## Values of electron affinity and ionisation energy in sheets that contain sulfur

Calculations with LDA, run in SIESTA, provide the electron affinity and ionisation energy of the 18 sheets that contain sulfur below. The calculations use crystal structures relaxed beforehand with another method, PBE+D3(BJ).

| crystal | form | electron affinity (eV) | ionisation energy (eV) |
|---|---|---|---|
| Re3S4Cl | 2 layers | 5.5 | 6.834 |
| SnS2 | 3 layers | 5.5 | 6.750 |
| InS | single layer | 4.8 | 6.537 |
| TiSeS | 2 layers | 6.2 | 6.460 |
| SnSeS | single layer | 5.5 | 6.383 |
| ZrS2 | 4 layers | 5.6 | 6.308 |
| Sn2SeS3 | 2 layers | 5.4 | 6.305 |
| Al2SeS | single layer | 4.0 | 5.981 |
| In2SeS | 2 layers | 4.8 | 5.903 |
| ZrHfSeS5 | 2 layers | 5.2 | 5.813 |
| NbS2Cl2 | single layer | 4.2 | 5.801 |
| W2SeS3 | 2 layers | 4.4 | 5.768 |
| WMoSe2S2 | single layer | 4.2 | 5.760 |
| MgAu2SiS4 | single layer | 3.7 | 5.588 |
| MoS2 | 4 layers | 4.6 | 5.491 |
| Mo2SeS3 | 2 layers | 4.3 | 5.271 |
| NbSeSBr2 | 2 layers | 3.9 | 5.235 |
| MoSeS | 4 layers | 4.1 | 4.738 |

Of all entries, Re3S4Cl has the highest ionisation energy (6.834 eV) and MoSeS the lowest ionisation energy (4.738 eV). The table shows a tendency for the electron affinity to be larger when the ionisation energy is higher. Against the trend, the electron affinity of Al2SeS is smaller than that of MoS2, 4.0 eV against 4.6 eV, although its ionisation energy is higher, 5.981 eV against 5.491 eV. Among the crystals that contain molybdenum, 4 in number, the ionisation energy averages 5.315 eV. Among the rest it averages 6.119 eV. Compare InS and TiSeS. Their ionisation energies almost agree, 6.537 eV against 6.460 eV, but their electron affinities differ clearly, 4.8 eV against 6.2 eV.